Maximum atomic spin moments calculated for crystals of four elements

We calculated the maximum atomic spin moments of 10 crystals of four elements with PBEsol in VASP. The table gives the values. The mean atomic mass was taken from the chemical formula and was not calculated.

```
crystal      structure  max. spin moment of an atom (μB)  mean atomic mass (u)
CoNi2Pd4Pt         R3m                             1.952                 99.63
Ba2CoAgAs2        Pmm2                             1.069                 98.55
Fe4CoNiPt2          Cm                             2.754                 91.40
Ti4FeCoIr2        R-3m                             1.213                 86.34
Fe2Co3Ni2Pt       Pmmm                             2.795                 75.12
CoNiCu4Ag2      P4/nmm                             1.448                 73.44
MnFe3CoNi3        Amm2                             3.171                 57.19
HfTi2VS8          P2/m                             0.800                 48.47
Co2WSiO7            Cm                             2.542                 40.16
Cu2H3IO3          R-3m                             0.549                 33.89
```

MnFe3CoNi3 gave the largest maximum atomic spin moment of all the crystals listed (3.171 μB), and Cu2H3IO3 gave the smallest maximum atomic spin moment (0.549 μB). The values did not reveal any clear link between the mean atomic mass and the maximum atomic spin moment.

Whether all of these crystals can be made was not settled by these calculations. Some of them exist only on paper.